Crystals that contain calcium: computed band gap and formation energy

Below you find the band gap and formation energy for 8 crystals that contain calcium. The numbers are calculated values. We used PBEsol in Quantum ESPRESSO 7.5.

```
crystal      structure  band gap (eV)  formation energy (eV/atom)
CaHfAu10        P6/mmm           0.00                      -0.157
CaZnTe2           R-3m           0.28                      -0.810
CaCuSe2         P4/mmm           0.00                      -0.891
CaMo6S8            R-3           0.00                      -0.993
Ca2Fe2S2OF2     I4/mmm           0.00                      -2.063
SrCa3S4          Pm-3m           2.19                      -2.199
CaZrAl2O6       P4/mmm           1.77                      -3.026
Ca2LaTaO6         C2/m           3.44                      -3.160
```

The mean band gap is 1.74 eV for the 3 crystals that contain oxygen. It is 0.49 eV for all the others. Compare the formation energy with the band gap. On the whole, a higher formation energy comes with a smaller band gap. The tendency does not always hold. For CaZnTe2 the formation energy is -0.810 eV/atom, for Ca2Fe2S2OF2 it is -2.063 eV/atom. The band gap of CaZnTe2 is 0.28 eV, which is larger than the 0.00 eV of Ca2Fe2S2OF2. A word on band gaps: PBEsol usually gives values below the measured ones.